### Calculated mean nearest-neighbour distance, elastic constant C44, Poisson's ratio and elastic constant C11 of crystals of space group Fd-3m that contain oxygen

We calculated the mean nearest-neighbour distance, elastic constant C44, Poisson's ratio and elastic constant C11 for 8 crystals of space group Fd-3m that contain oxygen using PBE in VASP 6.6.1, and the results are gathered in the table.

| crystal | mean nearest-neighbour distance (Å) | C44 (GPa) | Poisson's ratio | C11 (GPa) |
|---|---|---|---|---|
| Sr2Ta2O7 | 2.096 | 110 | 0.24 | 258.4 |
| Ba2Ta2O7 | 2.129 | 105 | 0.26 | 242.4 |
| Ta2Zn2O7 | 2.040 | 64 | 0.28 | 262.1 |
| AgSbO3 | 2.121 | 69 | 0.29 | 198.5 |
| Sc2Ti2O7 | 1.999 | 76 | 0.29 | 364.2 |
| V2Pb2O7 | 2.015 | 76 | 0.29 | 244.7 |
| AgPO3 | 1.874 | 97 | 0.32 | 288.7 |
| Ga2Ge2O7 | 1.935 | 14 | 0.39 | 422.7 |

The largest mean nearest-neighbour distance in the table belongs to Ba2Ta2O7, at 2.129 Å. At the other end, AgPO3 has the smallest mean nearest-neighbour distance, at 1.874 Å. The mean nearest-neighbour distance mostly runs against the elastic constant C11. Crystals whose elastic constant C11 is higher generally show a smaller mean nearest-neighbour distance. The trend does not hold for Sr2Ta2O7 compared with V2Pb2O7. Although Sr2Ta2O7 has the higher elastic constant C11, 258.4 GPa against 244.7 GPa, its mean nearest-neighbour distance of 2.096 Å is larger than the 2.015 Å of V2Pb2O7.